## A comparison of maximum zone-centre phonon frequency without LO shift and c-axis Drude plasma energy in crystals of space group R-3m

The table gives calculated values of the maximum zone-centre phonon frequency without LO shift and c-axis Drude plasma energy for 10 crystals of space group R-3m. The calculations were done in VASP with PBEsol. The mean atomic mass is included for comparison. It is found from the formula rather than from the calculations.

```
crystal   max. phonon at Γ, no LO shift (cm⁻¹)  c-axis Drude plasma energy (eV)  mean atomic mass (u)
Ga2AsP                                   210.3                              7.9                  61.3
HfTaC2                                   715.3                              6.5                  95.9
Ag2Sb                                    152.9                              6.4                 112.5
LaHfN2                                   570.3                              4.8                  86.4
Hf2Al3Ir                                 496.8                              4.3                 105.0
ZrTaSi2                                  370.9                              4.3                  82.1
ScVN2                                    650.7                              3.4                  31.0
TiNbSi2                                  404.1                              3.1                  49.2
ZrNbSi2                                  384.6                              3.0                  60.1
TiVSi2                                   431.8                              2.3                  38.7
```

The c-axis Drude plasma energy and the mean atomic mass seem to follow each other: in most cases, a crystal with a higher c-axis Drude plasma energy also has a higher mean atomic mass. An exception is Ga2AsP: its c-axis Drude plasma energy is higher than that of Hf2Al3Ir (7.9 eV against 4.3 eV), yet its mean atomic mass is lower (61.3 u against 105.0 u). The highest c-axis Drude plasma energy is found for Ga2AsP and the lowest for TiVSi2, with values of 7.9 eV and 2.3 eV.